### Crystals that contain copper compared by degree of spin polarisation near the Fermi level and maximum atomic spin moment

Listed here are 9 crystals that contain copper together with their degree of spin polarisation near the Fermi level and maximum atomic spin moment, each obtained from a PBE+D3(BJ) calculation in GPAW.

```
crystal    structure  degree of spin polarisation (%)  max. spin moment of an atom (μB)
BeCuCl4        P-4m2                               10                             0.221
ScCuPCl          R3m                               48                             0.197
CuCl2           R-3m                               97                             0.519
ZnCuCl4        P-4m2                               53                             0.475
Al2CuSnO6      P-3m1                               91                             0.722
CuCl2      CdI2 type                               98                             0.520
GaCuS2         P-6m2                               19                             0.202
Sc2CuSeS3      P-6m2                               43                             0.135
MgCuPI           R3m                               25                             0.067
```

The maximum atomic spin moment and the degree of spin polarisation near the Fermi level move largely in step, and a higher degree of spin polarisation near the Fermi level is found mostly among the crystals whose maximum atomic spin moment is larger. Compare BeCuCl4 with Sc2CuSeS3. The former has the larger maximum atomic spin moment, 0.221 μB against 0.135 μB, but its degree of spin polarisation near the Fermi level is lower, 10 % against 43 %. No crystal here exceeds CuCl2 (CdI2 type) in degree of spin polarisation near the Fermi level, and none falls below BeCuCl4, whose value of 10 % compares with 98 % for CuCl2 (CdI2 type). The calculations leave open whether all of these crystals can be prepared, and some of them exist only as computed structures.